Crystals that contain bromine: elastic constant C12, maximum zone-centre phonon frequency without LO shift, elastic constant C11 and elastic constant C44

Listed here are 11 crystals that contain bromine together with their elastic constant C12, maximum zone-centre phonon frequency without LO shift, elastic constant C11 and elastic constant C44, each calculated with MACE-MPA-0+D3(BJ) in MACE.

| crystal | C12 (GPa) | max. phonon at Γ, no LO shift (cm⁻¹) | C11 (GPa) | C44 (GPa) |
|---|---|---|---|---|
| LiBrO3 (R3m) | 32.36 | 717 | 56.3 | 4.98 |
| Hf2BrN2Cl (R3m) | 91.33 | 598 | 172.0 | 11.96 |
| Bi2IBrO2 (P4mm) | 51.14 | 454 | 114.9 | 20.22 |
| CaMgPBr (R3m) | 37.03 | 322 | 89.3 | 3.27 |
| Mg2PBr (P-6m2) | 55.43 | 301 | 54.2 | 22.26 |
| CuSbPBr (P3m1) | 33.03 | 232 | 74.0 | 13.77 |
| Cs2ScCoBr6 (P-3m1) | 9.29 | 231 | 24.9 | 5.44 |
| CsBaBr2Cl (P4/mmm) | 2.08 | 215 | 41.9 | 2.30 |
| Na4BrCl3 (I4/mmm) | 8.46 | 197 | 52.8 | 12.09 |
| La2GeBr2 (R-3m) | 20.88 | 183 | 53.6 | 4.11 |
| CsPbBr2Cl (P4/mmm) | 7.15 | 130 | 48.9 | 5.70 |

On the whole, the elastic constant C12 is higher where the maximum zone-centre phonon frequency without LO shift is higher, though the tendency is not strict. LiBrO3 and Mg2PBr run against this tendency. LiBrO3 has the higher maximum zone-centre phonon frequency without LO shift of the two (717 cm⁻¹ against 301 cm⁻¹), yet its elastic constant C12 is lower (32.36 GPa against 55.43 GPa). The 3 crystals that contain caesium have a mean maximum zone-centre phonon frequency without LO shift of 192 cm⁻¹, the remaining ones a mean of 376 cm⁻¹.